# Computed Poisson's ratio, density and elastic constant C44 across crystals that contain sulfur

The table below lists Poisson's ratio, density and elastic constant C44 for 13 crystals that contain sulfur, all calculated at the PET-OMAD-S level with UPET.

| crystal | Poisson's ratio | density (g/cm³) | C44 (GPa) |
|---|---|---|---|
| HfTi7S8 (P-6m2) | 0.2008 | 5.46 | 139 |
| SiS2 (I-42d) | 0.2404 | 2.35 | 31 |
| Ga2CS (R3m) | 0.2409 | 4.83 | 40 |
| MgPb3S4 (R-3m) | 0.3039 | 6.82 | 43 |
| In2CS (R3m) | 0.3079 | 5.51 | 20 |
| HfTeS (F-43m) | 0.3119 | 7.03 | 19 |
| MgZn3Te2S2 (P3m1) | 0.3169 | 4.60 | 20 |
| Zn2Hg2SeS3 (P3m1) | 0.3462 | 6.41 | 20 |
| Mg3TeS2 (P3m1) | 0.3549 | 2.84 | 12 |
| MgZnCd2S4 (P3m1) | 0.3567 | 4.04 | 16 |
| SrMoS4 (I4_1/a) | 0.3584 | 3.48 | 15 |
| MgHg2SeS2 (I-4m2) | 0.3718 | 6.20 | 23 |
| Sc2CuAgS4 (I-42m) | 0.4177 | 3.75 | 14 |

The highest elastic constant C44 in the table belongs to HfTi7S8, at 139 GPa, and the lowest to Mg3TeS2, at 12 GPa. In general, the elastic constant C44 is lower where the Poisson's ratio is higher, with some exceptions. The trend does not hold for MgHg2SeS2 and HfTeS. Although MgHg2SeS2 has the higher Poisson's ratio (0.3718 against 0.3119), its elastic constant C44 is higher: 23 GPa against 19 GPa.